The table lists the lattice parameter a and formation energy of 8 crystals of space group P4mm that contain chlorine, calculated with rev-vdW-DF2 in VASP 6.6.1. Unlike the other columns, the mean atomic mass is not calculated but taken from the formula of each crystal.

```
crystal     a (Å)  mean atomic mass (u)  formation energy (eV/atom)
Ni2PCl      3.486                  46.0                       -0.18
Ni2AsCl     3.501                  56.9                       -0.15
Cr2PCl      3.425                  42.6                       -0.09
ScInPCl     3.603                  56.5                       -0.86
CuSn2SbCl8  5.235                  58.9                       -0.78
Cu2AsCl     3.551                  59.4                       -0.10
Cd2PCl      4.635                  72.8                       -0.35
Fe2PCl      3.439                  44.5                       -0.14
```

Among these crystals, the lattice parameter a is largest for CuSn2SbCl8 and smallest for Cr2PCl, at 5.235 Å and 3.425 Å respectively. There is a tendency for a higher mean atomic mass to go with a larger lattice parameter a. One counterexample is Ni2AsCl, whose mean atomic mass of 56.9 u is higher than that of ScInPCl (56.5 u), although its lattice parameter a, 3.501 Å, is smaller than the 3.603 Å of ScInPCl. The mean atomic mass does not settle the lattice parameter a, as CuSn2SbCl8 and Cu2AsCl show. Their mean atomic mass is close (58.9 u against 59.4 u), while their lattice parameter a is 5.235 Å against 3.551 Å.